Computed distance to the site's neighbours and change in volume per atom for point defects in crystals that contain germanium

The following table holds 8 point defects in crystals that contain germanium together with their distance to the site's neighbours and change in volume per atom, all calculated by me with PBE in VASP.

```
crystal,crystal structure,defect,mean distance to neighbours (Å),change in volume (%)
Hf3Ge3N8,R3,"C-doped, cell of 28 atoms",2.041,1.18
HfGeO4,Cmmm,12.5% N,2.057,1.50
Si7Ge3,R3m,"Ga-doped, cell of 30 atoms",2.433,0.47
Ni4SiGe3,Pm,16.7% Al,2.455,-0.49
Ge,P6_3/mmc,"12.5% Ga, −3% biaxial strain in the (0001) plane",2.475,1.11
SiGe2Sn,P3m1,"Al-doped, cell of 36 atoms",2.479,-1.48
Mn3Ge,P6_3/mmc,"Al-doped, cell of 24 atoms",2.593,0.25
Mg4SiGe,P4/mmm,"Li-doped, cell of 24 atoms",2.764,-0.46
```

The distance to the site's neighbours and the change in volume per atom tend to move in opposite directions: where the distance to the site's neighbours is larger, the change in volume per atom is mostly smaller. The tendency does not hold for Al-doped Mn3Ge and Ni4SiGe3 with 16.7% Al: although the distance to the site's neighbours of Al-doped Mn3Ge (2.593 Å) is larger than that of Ni4SiGe3 with 16.7% Al (2.455 Å), the change in volume per atom of Al-doped Mn3Ge (0.25 %) is larger than that of Ni4SiGe3 with 16.7% Al (-0.49 %). Likewise, Li-doped Mg4SiGe has a larger distance to the site's neighbours than Al-doped SiGe2Sn (2.764 Å against 2.479 Å), but I find its change in volume per atom to be larger: -0.46 % against -1.48 %. For Ge with 12.5% Ga the distance to the site's neighbours is 2.475 Å, for Al-doped SiGe2Sn it is 2.479 Å, nearly the same value. The change in volume per atom, in contrast, is 1.11 % for Ge with 12.5% Ga and -1.48 % for Al-doped SiGe2Sn.